Below are maximum zone-centre phonon frequency without LO shift and band gap for 9 crystals of space group Fm-3m. All numbers come from our own PBEsol calculations in Quantum ESPRESSO.

| crystal | max. phonon at Γ, no LO shift (cm⁻¹) | band gap (eV) |
|---|---|---|
| Sr2FeH6 | 1673.46 | 1.184 |
| Rb2PdF6 | 589.99 | 2.236 |
| Rb2NaRhF6 | 541.75 | 1.898 |
| Li3Zn | 380.29 | 0.000 |
| Rb2PdCl6 | 343.71 | 1.170 |
| V3Cr | 299.57 | 0.000 |
| Cs2InAgCl6 | 276.42 | 0.776 |
| Rb2PdBr6 | 260.27 | 0.391 |
| Cs2PdI6 | 200.70 | 0.000 |

The table shows the band gap mostly following the maximum zone-centre phonon frequency without LO shift: higher maximum zone-centre phonon frequency without LO shift, larger band gap. Not every pair follows the pattern. For Li3Zn and Cs2InAgCl6, the maximum zone-centre phonon frequencies without LO shift are 380.29 cm⁻¹ and 276.42 cm⁻¹, so Li3Zn has the higher maximum zone-centre phonon frequency without LO shift, yet the band gaps are 0.000 eV and 0.776 eV, and the band gap of Li3Zn is the smaller one.

One more counterexample comes from V3Cr and Rb2PdBr6. For maximum zone-centre phonon frequency without LO shift, we get 299.57 cm⁻¹ for V3Cr and 260.27 cm⁻¹ for Rb2PdBr6. For band gap, we get 0.000 eV for V3Cr and 0.391 eV for Rb2PdBr6. So V3Cr has the higher maximum zone-centre phonon frequency without LO shift but the smaller band gap. The maximum zone-centre phonon frequency without LO shift is highest for Sr2FeH6 (1673.46 cm⁻¹) and lowest for Cs2PdI6 (200.70 cm⁻¹). The maximum zone-centre phonon frequency without LO shift declines steadily down the group: Rb2PdF6 589.99 cm⁻¹, Rb2PdCl6 343.71 cm⁻¹, Rb2PdBr6 260.27 cm⁻¹. Only one element differs between neighbours.

With PBEsol, calculated band gaps usually fall below measured values.